Computed bulk modulus, density and maximum zone-centre phonon frequency without LO shift of crystals of space group Imm2

This log entry collects the bulk modulus, density and maximum zone-centre phonon frequency without LO shift of 18 crystals of space group Imm2, calculated at the PBEsol level in VASP. Caveat: calculations of this kind say nothing about whether each of these crystals can be made. Some exist only on paper.

```
crystal      bulk modulus (GPa)  density (g/cm³)  max. phonon at Γ, no LO shift (cm⁻¹)
GaIn4Sb5                     44            5.662                                199.39
Zn5Te2Se3                    58            5.548                                227.65
GaIn2SbAs2                   54            5.589                                244.59
In3SbAsP                     53            5.409                                283.55
Al2InSb3                     50            4.775                                307.40
AlNiCu                      165            7.044                                312.78
Al3In2As3P2                  70            4.166                                404.81
Al2GaBi2P                    52            5.772                                411.62
Al2GaSbP2                    73            3.706                                412.92
AlGaIn3P5                    74            4.263                                418.56
Al2GaSb2P                    61            4.259                                419.01
Al5As4P                      75            3.451                                419.64
Al2InSbP2                    68            3.984                                424.11
AlIn2P2N                     91            4.706                                460.30
Si9Pb                        82            3.550                                497.07
Si9Ge                        91            2.662                                502.24
Al4BSb5                      59            4.508                                531.93
Al3P2N                      110            2.640                                655.41
```

At the top of the range sits AlNiCu, with a density of 7.044 g/cm³. Al3P2N is at the bottom with 2.640 g/cm³. Crystals with a higher maximum zone-centre phonon frequency without LO shift tend to have a lower density, though not in every case. Not every pair follows the tendency. The maximum zone-centre phonon frequency without LO shift of AlIn2P2N is higher than that of Al2GaSbP2 (460.30 cm⁻¹ versus 412.92 cm⁻¹), while its density of 4.706 g/cm³ is higher than the 3.706 g/cm³ of Al2GaSbP2. A further pair goes against the trend as well. Compared with Al5As4P, Al4BSb5 has the higher maximum zone-centre phonon frequency without LO shift, 531.93 cm⁻¹ against 419.64 cm⁻¹, but its density, at 4.508 g/cm³, is higher than the 3.451 g/cm³ of Al5As4P. A pair worth recording: Al2InSb3 and AlNiCu, nearly matched in maximum zone-centre phonon frequency without LO shift (307.40 cm⁻¹, 312.78 cm⁻¹) but clearly apart in density (4.775 g/cm³, 7.044 g/cm³).